**Table of longitudinal speed of sound, formation energy and transverse speed of sound for crystals that contain hafnium**

For 16 crystals that contain hafnium, the longitudinal speed of sound, formation energy and transverse speed of sound were computed with SevenNet-0+D3(BJ), using SevenNet. The results are given in the table.

```
crystal                 longitudinal speed of sound (km/s)  formation energy (eV/atom)  transverse speed of sound (km/s)
Mg4Hf2SiSnN8 (P1)                                     6.21                      -1.165                              3.16
Hf2SiSnO8 (Cmm2)                                      6.83                      -2.861                              3.65
KLaHf2O6 (Pmm2)                                       5.88                      -3.416                              3.29
Hf2SiGeO8 (Imm2)                                      6.65                      -2.829                              3.51
Ba2Hf2S5O (I4/mmm)                                    4.82                      -2.242                              2.63
BaSrHfTiO6 (Pmmm)                                     6.67                      -3.362                              3.81
Y4HfSi3O14 (R-3m)                                     7.79                      -3.314                              4.17
Ba4Zr2HfPbO12 (I4/mmm)                                5.97                      -3.013                              3.41
Ba3HfSn2O9 (P4/mmm)                                   6.02                      -2.753                              3.49
Hf2SiSnO8 (Imm2)                                      6.57                      -2.845                              3.44
SrHf2PbO6 (Imm2)                                      5.50                      -3.103                              2.95
MgHf2O5 (Cmcm)                                        5.57                      -3.401                              2.86
HfSiN2O (Cc)                                          5.89                      -1.932                              2.88
HfGeO4 (C2/m)                                         5.32                      -2.618                              2.26
Sr2HfSnO6 (C2/m)                                      5.97                      -2.970                              3.20
Hf4SN4O (Cm)                                          2.55                      -1.755                              1.52
```

Crystals with a higher transverse speed of sound mostly have a higher longitudinal speed of sound as well, though this is a tendency and not a strict rule. Compare Ba4Zr2HfPbO12 with Mg4Hf2SiSnN8. Although Ba4Zr2HfPbO12 has the higher transverse speed of sound (3.41 km/s versus 3.16 km/s), its longitudinal speed of sound of 5.97 km/s is lower than the 6.21 km/s of Mg4Hf2SiSnN8. Of the crystals in the table, 3 contain nitrogen. Their mean longitudinal speed of sound is 4.88 km/s, while the others average 6.12 km/s.